Calculated effective hole mass, band gap and effective electron mass of crystals that contain strontium

The table lists the effective hole mass, band gap and effective electron mass of 10 crystals that contain strontium, calculated with LDA in GPAW. The structures used here are those relaxed with PBEsol.

| crystal | hole mass (mₑ) | band gap (eV) | electron mass (mₑ) |
|---|---|---|---|
| SrZrAl2O6 (I-42m) | 1.0 | 2.801 | 1.30 |
| BaSr2Ti3O9 (P-3m1) | 1.1 | 1.777 | 0.54 |
| BaSrZr2O6 (Fm-3m) | 1.2 | 3.181 | 0.48 |
| Sr2TaAlO6 (P4/mmm) | 1.2 | 0.991 | 0.40 |
| SrCaMg2O8 (P-1) | 1.4 | 2.887 | 1.71 |
| SrGa2O4 (Cc) | 1.4 | 2.948 | 0.35 |
| Sr2MgZnF8 (P4/mmm) | 2.0 | 4.204 | 0.59 |
| SrMgF4 (P4/mmm) | 2.0 | 5.536 | 0.51 |
| SrLaGaO4 (I4mm) | 2.2 | 3.235 | 0.66 |
| SrMgO4 (P2_1/c) | 2.5 | 2.572 | 1.20 |

The largest effective electron mass belongs to SrCaMg2O8 (1.71 mₑ), the smallest effective electron mass to SrGa2O4 (0.35 mₑ). For these crystals, the effective electron mass gives no clear indication of the effective hole mass. The band gaps obtained with LDA usually fall short of measured band gaps. These results do not establish that each crystal can be made. Some of the structures exist only on paper.